# Volume per atom and density of crystals that contain tantalum

The values in this table are calculated volume per atom and density for 8 crystals that contain tantalum, obtained with PBEsol+D3(BJ) as implemented in VASP. No calculation is needed for the mean atomic mass, which follows from the formula.

```
crystal         structure  volume per atom (Å³)  mean atomic mass (u)  density (g/cm³)
Ta3Os               Fm-3m                  16.0                   183             19.0
Ta4O               P4/mmm                  14.8                   148             16.7
TaN             CsCl type                   9.9                    97             16.4
Ta2Se              P4/nmm                  17.3                   147             14.1
TaSe2           CdI2 type                  19.7                   113              9.5
TaSi2              P6_422                  13.9                    79              9.5
TaS2            CdI2 type                  17.4                    82              7.8
KTaO3    cubic perovskite                  12.5                    54              7.1
```

The density and the mean atomic mass tend to rise together: a higher density usually goes with a higher mean atomic mass. The tendency does not hold for TaN and Ta2Se. Although the density of TaN, 16.4 g/cm³, is higher than that of Ta2Se, 14.1 g/cm³, its mean atomic mass of 97 u is lower than the 147 u of Ta2Se. Density is mean atomic mass divided by volume per atom. The atoms of Ta2Se are heavier on average than those of TaN, but their volume per atom is larger, 17.3 Å³ against 9.9 Å³. This makes Ta2Se the less dense of the two. Ta3Os has the highest density, 19.0 g/cm³, while KTaO3 has the lowest, 7.1 g/cm³.